**Results for crystals that contain aluminium: minimum direct gaps**

Listed below are the minimum direct gaps of 13 crystals that contain aluminium, as calculated with LDA in PySCF. For the geometry, we used structures that had already been relaxed with r2SCAN. No calculation is involved in the mean atomic mass. It is fixed by the formula. A calculation of this kind doesn't tell us whether a crystal can be made. Some of the crystals listed here exist only on paper.

| crystal | structure | minimum direct gap (eV) | mean atomic mass (u) |
|---|---|---|---|
| Al5As3P2 | I-4m2 | 1.581 | 42.16 |
| Al3InSb4 | I-42m | 0.877 | 85.35 |
| AlGaTlP3 | P3m1 | 0.341 | 65.67 |
| Al3InP4 | I-42m | 1.656 | 39.96 |
| ZnAlNO | Pmc2_1 | 2.428 | 30.59 |
| Al2InBiP2 | Cm | 0.455 | 73.29 |
| Al3SbAs2 | I-4m2 | 1.124 | 58.76 |
| AlIn2P3 | P3m1 | 0.959 | 58.26 |
| AlCdS2Cl | P2/m | 1.359 | 47.79 |
| AlGaB4N6 | Pm | 2.928 | 18.67 |
| AlGaBP3 | P3m1 | 1.023 | 33.41 |
| Al2AgAuO4 | P-6m2 | 1.857 | 52.85 |
| GaAlP2 | P3m1 | 1.435 | 39.66 |

The minimum direct gap is largest for AlGaB4N6 (2.928 eV) and smallest for AlGaTlP3 (0.341 eV). Crystals with a larger minimum direct gap mostly have a lower mean atomic mass. This does not hold for Al2AgAuO4 and AlGaBP3. The minimum direct gap of Al2AgAuO4 is larger (1.857 eV against 1.023 eV), but its mean atomic mass of 52.85 u is higher than the 33.41 u of AlGaBP3. Among the entries, 7 crystals contain phosphorus. Their minimum direct gap averages 1.064 eV, and that of the other crystals 1.762 eV.